### Table of substitution energy and distance to the site's neighbours for molybdenum-doped crystals

This table covers 10 molybdenum-doped crystals. Their substitution energy and distance to the site's neighbours were obtained from calculations with SevenNet-0 in SevenNet.

```json
[
  {"crystal": "TiN", "crystal structure": "rock salt", "defect": "Mo-doped, cell of 32 atoms", "substitution energy (eV)": 3.3, "mean distance to neighbours (Å)": 2.139},
  {"crystal": "TiNbCN", "crystal structure": "R3m", "defect": "Mo-doped, cell of 28 atoms", "substitution energy (eV)": 2.6, "mean distance to neighbours (Å)": 2.220},
  {"crystal": "ZrHfCN", "crystal structure": "P3m1", "defect": "Mo-doped, cell of 36 atoms", "substitution energy (eV)": 2.4, "mean distance to neighbours (Å)": 2.265},
  {"crystal": "HfTa2C3", "crystal structure": "I4/mmm", "defect": "Mo-doped, cell of 30 atoms", "substitution energy (eV)": 2.3, "mean distance to neighbours (Å)": 2.240},
  {"crystal": "ZnS", "crystal structure": "wurtzite", "defect": "Mo-doped, cell of 36 atoms", "substitution energy (eV)": 2.3, "mean distance to neighbours (Å)": 2.389},
  {"crystal": "TiCo3", "crystal structure": "Cu3Au type", "defect": "Mo-doped, cell of 32 atoms", "substitution energy (eV)": 1.1, "mean distance to neighbours (Å)": 2.527},
  {"crystal": "NiSi2", "crystal structure": "fluorite", "defect": "Mo-doped, cell of 48 atoms", "substitution energy (eV)": 0.5, "mean distance to neighbours (Å)": 2.512},
  {"crystal": "W2B", "crystal structure": "I4/mcm", "defect": "Mo-doped, cell of 24 atoms", "substitution energy (eV)": -0.1, "mean distance to neighbours (Å)": 2.783},
  {"crystal": "WSi2", "crystal structure": "I4/mmm", "defect": "Mo-doped, cell of 27 atoms", "substitution energy (eV)": -0.5, "mean distance to neighbours (Å)": 2.635},
  {"crystal": "WTe2", "crystal structure": "–", "defect": "Mo-doped, sheet, cell of 36 atoms", "substitution energy (eV)": -0.5, "mean distance to neighbours (Å)": 2.735}
]
```

In most pairs of crystals, the one whose distance to the site's neighbours is larger has the lower substitution energy. One departure from the trend concerns Mo-doped W2B and Mo-doped WSi2. The distance to the site's neighbours is 2.783 Å for Mo-doped W2B and 2.635 Å for Mo-doped WSi2, while the substitution energy is -0.1 eV and -0.5 eV respectively, so the substitution energy of Mo-doped W2B is higher. The mean distance to the site's neighbours is 2.718 Å for the 3 crystals that contain tungsten and 2.327 Å for all other crystals in the table. Of all entries, the largest distance to the site's neighbours belongs to Mo-doped W2B (2.783 Å) and the smallest distance to the site's neighbours to Mo-doped TiN (2.139 Å).

The energies listed apply to neutral defects, taking the pure elements as the source and sink of exchanged atoms.